**Calculated density of states near the Fermi level and maximum zone-centre phonon frequency without LO shift for crystals that contain cobalt**

The density of states near the Fermi level and maximum zone-centre phonon frequency without LO shift of 6 crystals that contain cobalt are given in the table. All of them were obtained from calculations with PBE in SIESTA.

<table>
<tr><th>crystal</th><th>DOS within 0.2 eV of the Fermi level (states/eV per atom)</th><th>max. phonon at Γ, no LO shift (cm⁻¹)</th></tr>
<tr><td>CoCu2 (CdI2 type)</td><td>0.8</td><td>245</td></tr>
<tr><td>Co2IrSi6 (I4/mmm)</td><td>0.4</td><td>395</td></tr>
<tr><td>La2Co2I (P-6m2)</td><td>0.9</td><td>258</td></tr>
<tr><td>Al2Co (Cmmm)</td><td>0.5</td><td>467</td></tr>
<tr><td>CoPt (P4/mmm)</td><td>1.2</td><td>217</td></tr>
<tr><td>TaCo2Rh (P4/mmm)</td><td>0.9</td><td>246</td></tr>
</table>

As a rough guide, the crystals whose maximum zone-centre phonon frequency without LO shift is higher are mostly the ones whose density of states near the Fermi level is lower. Compare La2Co2I with CoCu2: the maximum zone-centre phonon frequency without LO shift is 258 cm⁻¹ for La2Co2I and 245 cm⁻¹ for CoCu2, so La2Co2I has the higher maximum zone-centre phonon frequency without LO shift. Even so, its density of states near the Fermi level of 0.9 states/eV per atom is higher than the 0.8 states/eV per atom of CoCu2. The density of states near the Fermi level is highest for CoPt (1.2 states/eV per atom) and lowest for Co2IrSi6 (0.4 states/eV per atom).